This report covers 9 films with (11-20) faces. For each of them I calculated the ionisation energy, band gap and electron affinity with r2SCAN+D4 in the unnamed code, and the table gives the values. I did not relax the structures in this step. They come from an earlier relaxation with PBEsol.

```
crystal	crystal structure	film	ionisation energy (eV)	band gap (eV)	electron affinity (eV)
GaInSb2(11-20)	R3m	4.5 Å	5.02	1.3	3.75
GaIn3N4(11-20)	R3m	8.6 Å	5.35	0.7	4.66
Zn2Hg3Te4Se(11-20)	R3m	4.4 Å	5.41	2.0	3.44
In2AsP(11-20)	R3m	4.2 Å	5.44	1.9	3.52
Al2GaAs3(11-20)	P3m1	10.0 Å	5.47	1.0	4.43
ZnHgSeS(11-20)	P3m1	10.1 Å	5.74	1.4	4.33
Na3I2Br(11-20)	P-6m2	6.5 Å	6.16	4.2	1.94
Al2O3(11-20)	R-3	4.8 Å	7.32	4.2	3.10
InF3(11-20)	R-3c	13.5 Å	10.05	3.6	6.42
```

The 3 crystals that contain gallium have a mean band gap of 1.0 eV, while the others average 2.9 eV. I see a general tendency for a larger band gap to go with a higher ionisation energy. I note an exception in Zn2Hg3Te4Se(11-20) compared with Al2GaAs3(11-20): its band gap is larger (2.0 eV versus 1.0 eV), while its ionisation energy is lower (5.41 eV versus 5.47 eV).